Below are 12 crystals that contain silver with their minimum direct gaps, calculated with HSE06@PBE using GPAW 26.7.0. The geometries used here had been relaxed with PBEsol first. Mean atomic masses were taken from the formulas rather than calculated.

```
crystal,structure,mean atomic mass (u),minimum direct gap (eV)
CaAgTeF,P4/nmm,73.64,2.308
LuAgS2,I4_1/amd,86.74,3.615
K5AgSe3,P-62m,60.03,1.978
MgAgF3,cubic perovskite,37.83,4.764
Ag2CO3,C2/m,45.96,1.882
Na2TlAgO2,I4mm,65.04,2.209
NaAgCl2,P-3m1,50.44,3.084
AgSbS2,R-3,73.44,1.599
CsAgF2,P4/mmm,69.69,3.745
Cs2TaAgS4,Fddd,85.36,3.784
LiAgCl2,P4/mmm,46.43,5.167
Ag2Ge2O3,R-3m,58.43,2.263
```

There is no obvious link between the minimum direct gap and the mean atomic mass here. The 3 crystals that contain oxygen have a mean minimum direct gap of 2.118 eV, the rest one of 3.338 eV.